**Computed minimum direct gap and mean nearest-neighbour distance for crystals that contain titanium**

Calculations with r2SCAN in VASP 6.6.1 have now been completed for 20 crystals that contain titanium, and the table presents the resulting minimum direct gap and mean nearest-neighbour distance.

```
crystal         structure  minimum direct gap (eV)  mean nearest-neighbour distance (Å)
BaSrTi2O6            Amm2                     2.63                                2.079
Rb2TiCu2S4       P4_2/mcm                     2.13                                2.558
Hf3Ti2O10          I4/mmm                     1.85                                2.133
BaSrTi2O6            P4mm                     2.62                                2.091
BaTiO3               P3m1                     2.38                                2.122
HfTiN2O              I4mm                     1.79                                1.927
Zr6TiGeO16             C2                     4.08                                1.962
HfTi2Pb3O9           Cmmm                     2.51                                2.099
Cs2TiCl6            Fm-3m                     2.61                                2.644
TiSiN2O              P2_1                     2.86                                1.710
CaTiO3               Imma                     2.71                                2.030
Ba3Hf2TiO9         P4/mmm                     2.41                                2.200
Ti2SnO6              C222                     4.08                                1.822
TiAlAu       half-Heusler                     1.02                                2.627
TiSiO4             P6_3mc                     4.56                                1.649
Ti3NiPt2Ge3         I-4m2                     0.90                                2.511
ZrTiO4              I-4m2                     2.94                                1.986
LaTi2TaO8           I-4m2                     3.08                                1.888
TiSi2O6              C222                     4.68                                1.636
NaTi2BiO6            P4mm                     2.93                                1.953
```

On the whole, minimum direct gap and mean nearest-neighbour distance move in opposite directions across the table, although individual crystals depart from this. The comparison of BaSrTi2O6 (P4mm) with HfTiN2O runs against this tendency. Although the minimum direct gap of BaSrTi2O6 (P4mm) is larger, at 2.62 eV compared with 1.79 eV, its mean nearest-neighbour distance of 2.091 Å is larger than the 1.927 Å of HfTiN2O. The tendency is not followed by Cs2TiCl6 and Hf3Ti2O10 either. For Cs2TiCl6 the minimum direct gap is 2.61 eV and for Hf3Ti2O10 it is 1.85 eV, so that Cs2TiCl6 has the larger minimum direct gap. Its mean nearest-neighbour distance, however, is larger: 2.644 Å for Cs2TiCl6 against 2.133 Å for Hf3Ti2O10. A distinction can be drawn between the 3 crystals that contain silicon, with a mean minimum direct gap of 4.03 eV, and the rest, with 2.51 eV.